# Crystals of space group R-3c: computed band gaps

I calculated the band gaps of 11 crystals of space group R-3c with HSE06 in VASP. The results are in the table. Before these calculations, the structures were relaxed with r2SCAN, a different method. The mean atomic mass is not an output of the calculations but is fixed by the formula.

```
crystal  band gap (eV)  mean atomic mass (u)
InBO3             4.73                    35
AlBO3             7.93                    17
MnCO3             5.32                    23
VF3               2.62                    27
LaCrO3            4.47                    48
LaCuO3            0.00                    50
LaYO3             5.79                    55
GaBO3             6.23                    26
LaCrS3            1.41                    57
Y2Se3             2.89                    83
LaCrSe3           0.74                    86
```

In most cases, the crystal with the larger band gap has the lower mean atomic mass. An exception is LaYO3: its band gap is larger than that of VF3 (5.79 eV against 2.62 eV), yet its mean atomic mass is higher (55 u against 27 u).